Calculated band gap and electron affinity for films that contain silicon

For 8 films that contain silicon, the band gap and electron affinity were calculated with rev-vdW-DF2 using CP2K, and the results are collected in the table below. Each crystal structure was first relaxed with PBE, and the calculations were then performed on the relaxed structures.

| crystal | crystal structure | film | band gap (eV) | electron affinity (eV) |
|---|---|---|---|---|
| Si2Sn(110) | Imma | 3.9 Å, H-capped | 3.1 | 2.7 |
| SiGe2Sn(11-20) | P3m1 | 4.2 Å, H-capped | 2.4 | 3.1 |
| HfTiSi2C4(11-20) | P3m1 | 8.1 Å | 0.9 | 3.2 |
| Si2Ge3Sn(100) | Pmn2_1 | 4.1 Å, H-capped | 1.9 | 3.2 |
| SiGe(001) | Pnma | 3.4 Å, H-capped | 1.4 | 3.5 |
| Si3N4(0001) | P6_3/m | 7.3 Å | 1.9 | 4.1 |
| TiPtSi(110) | half-Heusler | 10.4 Å | 0.1 | 4.2 |
| SiSnC2(110) | I-42d | 10.1 Å | 0.5 | 4.9 |

Crystals with a larger band gap tend to have a smaller electron affinity, although the trend is not perfect. The trend does not hold everywhere. Compare Si3N4(0001) and HfTiSi2C4(11-20), with a band gap of 1.9 eV and 0.9 eV respectively. Although Si3N4(0001) has the larger band gap, its electron affinity of 4.1 eV is larger than the 3.2 eV found for HfTiSi2C4(11-20). At the top of the range for electron affinity is SiSnC2(110), with 4.9 eV. At the bottom is Si2Sn(110), with 2.7 eV.